Crystals that contain zirconium: transverse speed of sound, mean nearest-neighbour distance and Young's modulus from calculation

Using EAM as implemented in LAMMPS 22 Jul 2025, we computed the transverse speed of sound, mean nearest-neighbour distance and Young's modulus of 10 crystals that contain zirconium, and the table shows them side by side.

| crystal | structure | transverse speed of sound (km/s) | mean nearest-neighbour distance (Å) | Young's modulus (GPa) |
|---|---|---|---|---|
| ZrCu2Pd | P4/mmm | 1.952 | 2.69 | 96 |
| ZrAlFe4 | Pmma | 3.418 | 2.57 | 210 |
| ZrAg5 | P4/mmm | 1.636 | 2.90 | 71 |
| MgZr3 | Cu3Au type | 2.444 | 3.17 | 90 |
| ZrW | Cmmm | 2.092 | 2.88 | 146 |
| Zr2Co3Ni | R-3m | 2.768 | 2.58 | 170 |
| ZrAlAg | Imma | 2.278 | 2.82 | 95 |
| ZrAg | R-3m | 1.856 | 3.07 | 77 |
| ZrTiW12 | Cmmm | 2.720 | 2.73 | 327 |
| ZrFe2 | cubic Laves | 3.521 | 2.58 | 263 |

Of all the crystals listed, MgZr3 has the largest mean nearest-neighbour distance (3.17 Å) and ZrAlFe4 the smallest mean nearest-neighbour distance (2.57 Å). Sorting the table by Young's modulus reveals a broad trend: crystals with a higher Young's modulus mostly have a smaller mean nearest-neighbour distance. The rule does not hold for every pair. ZrTiW12 has a higher Young's modulus than Zr2Co3Ni (327 GPa against 170 GPa), yet a larger mean nearest-neighbour distance (2.73 Å against 2.58 Å).